**Computed mean nearest-neighbour distance and surface energy for films that contain lithium**

The table below lists the mean nearest-neighbour distance and surface energy of 8 films that contain lithium, which I calculated with PET-MAD-S 1.6 in UPET.

```
crystal        crystal structure   film  mean nearest-neighbour distance (Å)  surface energy (J/m²)
LiAlS2(11-20)               P3m1  9.4 Å                                 2.22                  0.343
LiBi(110)                 P4/mmm  9.4 Å                                 3.02                  0.375
Li4NCl(11-20)               R-3m  7.2 Å                                 2.01                  0.571
Li7Sn2(100)                 Cmmm  9.7 Å                                 2.70                  0.590
Li9Bi2Sb(001)               Immm  7.0 Å                                 2.75                  0.618
Li4NF(001)                I4_1/a  7.4 Å                                 1.90                  0.745
LiIn2Ru(110)             Heusler  4.5 Å                                 2.71                  0.924
Li2GaPd(110)               F-43m  8.5 Å                                 2.54                  0.959
```

In this set, the surface energy is highest for Li2GaPd(110) and lowest for LiAlS2(11-20). I could not identify a clear trend linking the mean nearest-neighbour distances to the surface energies in this set. For Li9Bi2Sb(001) and LiIn2Ru(110) I obtain nearly equal mean nearest-neighbour distances (2.75 Å and 2.71 Å) but distinctly different surface energies, namely 0.618 J/m² and 0.924 J/m².